### Calculated mean nearest-neighbour distance, work function and surface energy for films that contain platinum

Entries: 11 films that contain platinum. For each, mean nearest-neighbour distance, work function and surface energy as calculated with r2SCAN (VASP).

| crystal | crystal structure | film | mean nearest-neighbour distance (Å) | work function (eV) | surface energy (J/m²) |
|---|---|---|---|---|---|
| PtO2(001) | Pnnm | 7.9 Å | 1.9607 | 5.8 | 2.7 |
| Ni2PtSi4(11-20) | R-3m | 7.3 Å | 2.2970 | 5.0 | 1.7 |
| NiPtSi2(100) | Pmn2_1 | 7.0 Å | 2.3006 | 4.9 | 1.7 |
| PtSi(010) | Pnma | 5.4 Å | 2.3782 | 4.9 | 1.6 |
| Pt2SiGe(100) | Pmn2_1 | 3.6 Å | 2.4328 | 5.0 | 1.0 |
| AlPt(001) | P2_13 | 7.3 Å | 2.5246 | 4.6 | 1.5 |
| PtSbAs(001) | P2_13 | 15.6 Å | 2.5324 | 5.1 | 1.0 |
| Cu5Pt(010) | Cmmm | 10.8 Å | 2.5408 | 4.5 | 1.8 |
| PtRu(11-20) | WC type | 9.6 Å | 2.5979 | 4.9 | 2.5 |
| YPtSb(110) | half-Heusler | 9.2 Å | 2.7555 | 3.6 | 1.2 |
| BaPt(11-20) | NiAs type | 12.5 Å | 2.9199 | 2.5 | 0.7 |

- Crystals with a larger work function mostly have a smaller mean nearest-neighbour distance.
- PtSbAs(001) and NiPtSi2(100) go against the trend. Work function: 5.1 eV and 4.9 eV. Mean nearest-neighbour distance: 2.5324 Å and 2.3006 Å, so the mean nearest-neighbour distance of PtSbAs(001) is larger.
- The largest mean nearest-neighbour distance belongs to BaPt(11-20) (2.9199 Å) and the smallest to PtO2(001) (1.9607 Å).